## The density of states near the Fermi level and Fermi velocity of crystals of space group I4/mmm

Here are 19 crystals of space group I4/mmm with their density of states near the Fermi level and Fermi velocity. Every value comes from an LDA calculation run in GPAW. The crystal structures were relaxed beforehand with PBEsol, a different method from the one used for these values.

| crystal | DOS within 0.2 eV of the Fermi level (states/eV per atom) | mean Fermi velocity (×10⁵ m/s) |
|---|---|---|
| TiAu2 | 0.7 | 1.61 |
| Fe3Ni | 1.3 | 2.47 |
| Cr2Al | 0.9 | 2.73 |
| VNi3 | 0.7 | 2.75 |
| Fe2CoPt | 1.2 | 2.86 |
| FeCo2Pd | 1.0 | 3.12 |
| FePdPt2 | 1.0 | 3.13 |
| Zr2Zn | 1.1 | 3.34 |
| Zr2Cd | 0.8 | 3.61 |
| ZrTa2 | 1.3 | 3.64 |
| Fe2PdPt | 0.7 | 4.38 |
| Hf2Ag | 0.4 | 4.70 |
| CoGe2 | 0.6 | 4.91 |
| NiCu3 | 0.5 | 5.64 |
| W2Mo | 0.5 | 7.18 |
| Cu2Au | 0.3 | 10.40 |
| Pt2Si | 0.2 | 10.60 |
| Si2Pb | 0.5 | 10.80 |
| Ga3Au | 0.4 | 12.92 |

Look down the table and a trend appears: crystals whose Fermi velocity is higher usually have a density of states near the Fermi level that is lower. Not every crystal fits. ZrTa2 has a Fermi velocity of 3.64 ×10⁵ m/s and TiAu2 one of 1.61 ×10⁵ m/s, so the Fermi velocity of ZrTa2 is higher. Yet the density of states near the Fermi level of ZrTa2 is higher: 1.3 states/eV per atom against 0.7 states/eV per atom.